## Calculated reflectance at 589 nm and volume per atom of crystals of three elements

The table below lists the reflectance at 589 nm and volume per atom of 10 crystals of three elements, all calculated with PBEsol in VASP.

| crystal | reflectance at 589 nm (%) | volume per atom (Å³) |
|---|---|---|
| Zr3VN4 (Pm-3m) | 75.94 | 11.211 |
| HgSnSe (P4/nmm) | 65.27 | 26.003 |
| CaMoO3 (I4/mcm) | 60.47 | 11.719 |
| TiPbSe3 (cubic perovskite) | 52.33 | 24.032 |
| Cd3HgS4 (Pm-3m) | 31.64 | 19.919 |
| ScB3N4 (Amm2) | 23.15 | 8.039 |
| Ba3CdO4 (Amm2) | 18.10 | 19.561 |
| Mg3BN3 (P4/mmm) | 16.07 | 10.644 |
| CdCN2 (R-3m) | 15.99 | 13.109 |
| TlSbF8 (Amm2) | 9.66 | 13.787 |

- The highest reflectance at 589 nm in this table is that of Zr3VN4, 75.94 %, while the lowest is that of TlSbF8, 9.66 %.
- For these crystals, the volume per atom and the reflectance at 589 nm do not appear to be related in any clear way.
- The mean reflectance at 589 nm is 21.91 % for the 3 crystals that contain cadmium, and 43.27 % for those that do not.